We calculated formation energy, lattice parameter a, c-axis product of resistivity and mean free path and c-axis Drude plasma energy for 8 crystals of space group I4mm that contain carbon with PBE, using VASP 6.6.1, and put the results in the table below.

\begin{tabular}{lrrrr}
\hline
crystal & formation energy (eV/atom) & a (Å) & c-axis product of resistivity and mean free path (×10⁻¹⁶ Ω m²) & c-axis Drude plasma energy (eV) \\
\hline
TaNbWC3 & -0.351 & 3.15 & 10.91 & 5.185 \\
HfTaWC3 & -0.486 & 3.18 & 17.85 & 4.134 \\
TiTaWC3 & -0.516 & 3.11 & 23.46 & 3.585 \\
TiNb2CN2 & -1.106 & 3.11 & 23.69 & 3.341 \\
Hf2NbC2N & -1.153 & 3.21 & 19.55 & 3.903 \\
Hf2TiC2N & -1.243 & 3.19 & 14.05 & 4.965 \\
ZrHf2C2N & -1.283 & 3.27 & 14.64 & 5.287 \\
HfTi2CN2 & -1.495 & 3.10 & 20.37 & 3.526 \\
\hline
\end{tabular}

The largest lattice parameter a in the table belongs to ZrHf2C2N, at 3.27 Å, and the smallest to HfTi2CN2, at 3.10 Å. There's a general trend here: the higher the c-axis Drude plasma energy, the larger the lattice parameter a, more or less. One exception is TaNbWC3 against Hf2NbC2N: TaNbWC3 has the higher c-axis Drude plasma energy (5.185 eV versus 3.903 eV), but its lattice parameter a is smaller, 3.15 Å versus 3.21 Å. If you split off the 4 crystals that contain titanium, their average lattice parameter a is 3.13 Å, compared with 3.20 Å for the others.